The table below lists the work function, surface energy and maximum atomic spin moment of 9 films with (010) faces that contain cobalt, all calculated with PBEsol in GPAW 26.7.0.

| crystal | crystal structure | film | work function (eV) | surface energy (J/m²) | max. spin moment of an atom (μB) |
|---|---|---|---|---|---|
| TiTaAl3Co(010) | Amm2 | 3.8 Å | 4.010 | 1.8 | 0.0 |
| Co2Ge(010) | Pnma | 3.8 Å | 4.629 | 1.8 | 1.5 |
| CoCu3Ag(010) | Imm2 | 7.2 Å | 4.567 | 1.8 | 1.8 |
| Co5Ir(010) | Cmmm | 21.0 Å | 4.770 | 3.1 | 1.8 |
| CoNiCu(010) | Imm2 | 5.3 Å | 4.957 | 2.5 | 1.8 |
| Co4Rh(010) | Immm | 5.2 Å | 4.870 | 2.9 | 1.9 |
| CoRh(010) | Amm2 | 5.5 Å | 4.970 | 2.7 | 1.9 |
| Fe3Co(010) | Immm | 7.9 Å | 4.967 | 2.8 | 2.7 |
| FeCo(010) | Cmmm | 8.0 Å | 5.063 | 2.6 | 2.8 |

Crystals with a larger work function tend to have a larger maximum atomic spin moment as well. The rule does not hold for every pair. Co2Ge(010) has a larger work function than CoCu3Ag(010) (4.629 eV against 4.567 eV), yet a smaller maximum atomic spin moment (1.5 μB against 1.8 μB). At the top stands FeCo(010), whose work function of 5.063 eV is the largest in the table. At the other end lies TiTaAl3Co(010), at 4.010 eV.